For 10 crystals with the cubic perovskite structure, the table gives the density, formation energy, lattice parameter a and elastic constant C12. These are calculated values, obtained with PET-MAD-S 1.6 in UPET.

| crystal | density (g/cm³) | formation energy (eV/atom) | a (Å) | C12 (GPa) |
|---|---|---|---|---|
| CsScCl3 | 3.5 | -2.243 | 5.13 | 17 |
| BaCuF3 | 5.7 | -2.842 | 4.22 | 55 |
| CsHgF3 | 6.7 | -2.226 | 4.59 | 42 |
| CsSrF3 | 4.3 | -3.707 | 4.76 | 16 |
| CsZnF3 | 5.7 | -2.774 | 4.21 | 60 |
| MgAgF3 | 5.3 | -2.779 | 3.91 | 52 |
| TlPbI3 | 5.4 | -0.759 | 6.26 | 5 |
| CsCdF3 | 5.6 | -2.751 | 4.47 | 40 |
| KPtF3 | 6.0 | -1.788 | 4.32 | 64 |
| CsPbF3 | 5.9 | -2.724 | 4.83 | 18 |

In this table, KPtF3 has the highest elastic constant C12, at 64 GPa, and TlPbI3 the lowest, at 5 GPa. As a rule, the lattice parameter a is smaller where the elastic constant C12 is higher, with some exceptions. Compare KPtF3 and MgAgF3. The elastic constant C12 is higher for KPtF3 (64 GPa against 52 GPa), but the lattice parameter a of KPtF3 is larger (4.32 Å against 3.91 Å), contrary to the trend. In the series CsZnF3 60 GPa, CsCdF3 40 GPa, CsHgF3 42 GPa, with one element changing down its group, the elastic constant C12 does not follow a single direction.